Results for platinum interstitials: density of states near the Fermi level and defect formation energy

I calculated the density of states near the Fermi level and defect formation energy of 6 platinum interstitials with PBEsol, using the unnamed plane-wave code, and the values are collected below.

| crystal | crystal structure | defect | DOS within 0.4 eV of the Fermi level (states/eV per atom) | defect formation energy (eV) |
|---|---|---|---|---|
| GaPt5P | P4/mmm | Pt interstitial, cell of 29 atoms | 0.341 | 3.06 |
| PdPtSiGe | Pmc2_1 | Pt interstitial, cell of 33 atoms | 0.272 | 1.29 |
| SrPt3P | P4/nmm | Pt interstitial, cell of 31 atoms | 0.316 | 1.16 |
| BaPtSi3 | I4mm | Pt interstitial, cell of 26 atoms | 0.310 | 1.11 |
| NiPtSi2 | Pmc2_1 | Pt interstitial, cell of 33 atoms | 0.262 | 0.57 |
| Ga7Pt3 | Im-3m | Pt interstitial, cell of 41 atoms | 0.263 | 0.53 |

Of all entries, the Pt interstitial in GaPt5P shows the highest density of states near the Fermi level, at 0.341 states/eV per atom, while the lowest density of states near the Fermi level belongs to the Pt interstitial in NiPtSi2, at 0.262 states/eV per atom. The defect formation energy and the density of states near the Fermi level tend to go together: a higher defect formation energy mostly comes with a higher density of states near the Fermi level. An exception to this tendency: the Pt interstitial in PdPtSiGe has a defect formation energy of 1.29 eV, above the 1.16 eV of the Pt interstitial in SrPt3P, but its density of states near the Fermi level (0.272 states/eV per atom) is lower than that of the Pt interstitial in SrPt3P (0.316 states/eV per atom).